**Films that contain manganese: net spin moment per atom and density of states near the Fermi level**

This table covers 6 films that contain manganese. For each crystal it gives net spin moment per atom and density of states near the Fermi level. The values come from PW91 calculations run in VASP. Before these calculations, the structures had been relaxed with PBEsol.

| crystal | crystal structure | film | net moment per atom (μB) | DOS within 0.2 eV of the Fermi level (states/eV per atom) |
|---|---|---|---|---|
| Mn2NiSi(100) | I-4m2 | 5.4 Å | 1.4 | 1.1 |
| NbMnAs2(11-20) | P-3m1 | 6.8 Å | 0.9 | 0.9 |
| TiMnGa2(110) | Pmmm | 8.8 Å | 0.5 | 0.9 |
| MnCoP(010) | Pnma | 6.8 Å | 0.9 | 0.7 |
| MnAl2ReSn2(001) | P-4m2 | 18.3 Å | 0.5 | 0.4 |
| Ta2MnB6(11-20) | – | 9 Å, Mn at the surface | 0.3 | 0.3 |

The largest net spin moment per atom in the table is that of Mn2NiSi(100), 1.4 μB. The smallest is that of Ta2MnB6(11-20), 0.3 μB. As a rule, the net spin moment per atom is larger in crystals whose density of states near the Fermi level is higher. TiMnGa2(110) and MnCoP(010) are an example of an exception. Although the density of states near the Fermi level of TiMnGa2(110) is higher, at 0.9 states/eV per atom against 0.7 states/eV per atom, its net spin moment per atom is smaller, at 0.5 μB against 0.9 μB.